# Crystals of two elements compared by minimum direct gap and density

Using optB88-vdW in CP2K, we obtained the minimum direct gap and density of 18 crystals of two elements. The table shows them.

```
crystal           minimum direct gap (eV)  density (g/cm³)
SiGe (Imm2)                           0.6              3.8
Cu3P (ReO3 type)                      0.9              4.2
Si11Ge (Pmm2)                         0.9              2.6
NaS (P6_3/mmc)                        1.1              2.0
SnS2 (P6_3mc)                         1.1              4.3
B6Bi (R-3m)                           1.2              5.9
WN2 (P-6m2)                           1.4             12.1
Li3Sb (P6_3/mmc)                      1.9              3.0
TlBr (rock salt)                      2.2              6.2
TiO2 (P2_1/c)                         2.3              4.5
AlSe (C2/m)                           2.3              3.3
B6Sb (R-3m)                           2.4              4.2
SrSe (rock salt)                      2.7              4.5
SiS2 (I-42d)                          3.3              2.3
ZrCl4 (C2/c)                          3.3              2.9
CdF2 (fluorite)                       3.5              6.1
BN (P6_3/mmc)                         3.7              2.3
Al2O3 (R3m)                           4.3              3.7
```

No clear trend connects the minimum direct gap with the density in this set.